This log entry collects the density of states near the Fermi level, change in volume per atom and distance to the site's neighbours of 7 point defects in crystals that contain carbon, calculated at the HSE06 level in the unnamed plane-wave code.

```
crystal   crystal structure                      defect  DOS within 0.4 eV of the Fermi level (states/eV per atom)  change in volume (%)  mean distance to neighbours (Å)
TiC               rock salt  Cl-doped, cell of 54 atoms                                                       0.14                 1.787                            2.347
Zr5C3N2                R-3m  Mo-doped, cell of 30 atoms                                                       0.20                -1.405                            2.297
Zr5Ga2C3               R-3m  Ta-doped, cell of 30 atoms                                                       0.24                -1.242                            2.314
Ti5Al2C3               R-3m  Sn-doped, cell of 40 atoms                                                       0.24                 0.566                            2.985
Ga2Mo2C            P6_3/mmc  Sn-doped, cell of 40 atoms                                                       0.29                 0.848                            2.925
Nb2AlC             P6_3/mmc                    12.5% Cd                                                       0.31                 1.144                            3.011
Y8C3N                  R-3m                    12.5% Hf                                                       0.52                -4.134                            2.209
```

As a rule, though with exceptions, the change in volume per atom is larger in crystals whose distance to the site's neighbours is larger. Compared with Cl-doped TiC, Sn-doped Ti5Al2C3 has a larger distance to the site's neighbours, 2.985 Å against 2.347 Å, and nevertheless a smaller change in volume per atom, 0.566 % against 1.787 %.